With r2SCAN+D3(BJ) in VASP, we calculate the effective electron mass, effective hole mass and mean nearest-neighbour distance of 9 crystals of three elements and list them below.

| crystal | structure | electron mass (mₑ) | hole mass (mₑ) | mean nearest-neighbour distance (Å) |
|---|---|---|---|---|
| Zn2PI | P3m1 | 0.221 | 0.285 | 2.397 |
| In4Se3S | P-6m2 | 0.134 | 0.258 | 2.614 |
| HfTiS4 | P3m1 | 1.010 | 0.698 | 2.479 |
| ZnHgSe2 | P-4m2 | 0.044 | 0.105 | 2.506 |
| GaIn3S4 | Pm | 0.205 | 0.374 | 2.442 |
| BiIO | Pnma | 0.489 | 0.793 | 2.508 |
| Al2SeS | P3m1 | 0.527 | 0.599 | 2.373 |
| GaInS2 | R3m | 0.200 | 0.401 | 2.428 |
| Ge3Sb2O9 | P6_3/m | 1.054 | 1.522 | 1.778 |

We find the largest effective electron mass for Ge3Sb2O9, at 1.054 mₑ, and the smallest effective electron mass for ZnHgSe2, at 0.044 mₑ. Crystals with a larger effective hole mass mostly have a larger effective electron mass as well.

GaInS2 and Zn2PI break the tendency. The effective hole mass is larger for GaInS2 (0.401 mₑ, against 0.285 mₑ), while the effective electron mass is smaller for GaInS2 (0.200 mₑ, against 0.221 mₑ). If we take the 3 crystals that contain indium, their effective electron mass averages 0.180 mₑ. The rest average 0.557 mₑ.